Crystals that contain indium and their mean nearest-neighbour distance and density

The table below gives the mean nearest-neighbour distance and density of 9 crystals that contain indium. All values come from PBEsol calculations carried out in the unnamed code. Such calculations do not establish that all of these crystals can be made, and some of them have so far appeared only on paper.

```
crystal        structure  mean nearest-neighbour distance (Å)  density (g/cm³)
InCuAg2           I4/mmm                               2.8339             9.97
Ga2In4Sb5As         P3m1                               2.6868             5.64
In3Ni           P6_3/mmc                               2.5791             7.29
In3Co4Au           P-6m2                               2.5667             9.92
Ga3InSbAs3            Cm                               2.4969             5.46
Ga2In4As3P3           Cm                               2.4685             5.11
Lu4AlGaIn4N10         Pm                               2.2686             9.61
Al2In2S5O             C2                               2.2493             4.30
Al2GaInN4             P1                               1.9314             5.18
```

On the whole, the mean nearest-neighbour distance grows with the density, although the trend admits exceptions. Compare In3Co4Au with Ga2In4Sb5As. The density of In3Co4Au is higher (9.92 g/cm³ against 5.64 g/cm³), while its mean nearest-neighbour distance is smaller (2.5667 Å against 2.6868 Å). The density spans a range from 4.30 g/cm³ for Al2In2S5O to 9.97 g/cm³ for InCuAg2. Consider Ga2In4As3P3 and Al2GaInN4. Their density nearly coincides at 5.11 g/cm³ and 5.18 g/cm³, while the mean nearest-neighbour distance takes the distinct values 2.4685 Å and 1.9314 Å. For the 3 crystals that contain arsenic, the density averages 5.40 g/cm³. The remaining crystals average 7.71 g/cm³.